## Calculated values of mean nearest-neighbour distance and surface energy across films that contain silicon

For 7 films that contain silicon, we calculated the mean nearest-neighbour distance and surface energy with PET-OMat-S, using UPET 0.3.1, and the results are collected in the table below.

| crystal | crystal structure | film | mean nearest-neighbour distance (Å) | surface energy (J/m²) |
|---|---|---|---|---|
| TiReSi(10-10) | P-62m | 19.5 Å | 2.51 | 2.6 |
| CoRuSi2(100) | P2_1 | 13.7 Å | 2.32 | 2.4 |
| HfSi(001) | Pnma | 7.8 Å | 2.56 | 2.2 |
| CeIr2Si2(100) | I4/mmm | 4.1 Å | 2.45 | 1.7 |
| CoSi2(111) | fluorite | 6.1 Å | 2.29 | 1.3 |
| SiO2(100) | Pna2_1 | 5.1 Å | 1.63 | 0.7 |
| SiC(100) | Ama2 | 8.6 Å | 1.73 | 0.2 |

The values of the mean nearest-neighbour distance span from 1.63 Å, found for SiO2(100), to 2.56 Å, found for HfSi(001). As a rule, though not without exceptions, a larger mean nearest-neighbour distance goes along with a higher surface energy in this set. An exception is HfSi(001): its mean nearest-neighbour distance is larger than that of TiReSi(10-10) (2.56 Å against 2.51 Å), yet its surface energy is lower (2.2 J/m² against 2.6 J/m²).